**Films that contain silver compared by surface energy and mean nearest-neighbour distance**

For 11 films that contain silver, the surface energy and mean nearest-neighbour distance were computed at the PET-MAD-S 1.6 level with UPET. The table gives the results.

| crystal | crystal structure | film | surface energy (J/m²) | mean nearest-neighbour distance (Å) |
|---|---|---|---|---|
| AgAu2(11-20) | P-3m1 | 4.3 Å | 1.13 | 2.826 |
| Li2AgPb(110) | F-43m | 4.7 Å | 0.59 | 2.743 |
| AgPt3(111) | Cu3Au type | 9.1 Å | 1.40 | 2.774 |
| ScAg(110) | CsCl type | 7.2 Å | 1.29 | 2.879 |
| NiCuAgSn(110) | F-43m | 4.4 Å | 0.98 | 2.610 |
| Ag2O(111) | Pn-3m | 8.2 Å | 0.66 | 2.059 |
| AgAu2Sn(001) | Cmcm | 9.9 Å | 0.56 | 2.867 |
| LiAgCl2(11-20) | R-3m | 5.6 Å | 0.39 | 2.491 |
| Ba2Ag2BiP(11-20) | P-6m2 | 4.7 Å | 0.62 | 2.829 |
| In2Ag(101) | I4/mcm | 8.9 Å | 0.56 | 2.868 |
| CaAg(010) | Cmcm | 22.8 Å | 0.55 | 3.004 |

Across the table, the surface energy and the mean nearest-neighbour distance vary without a clear connection.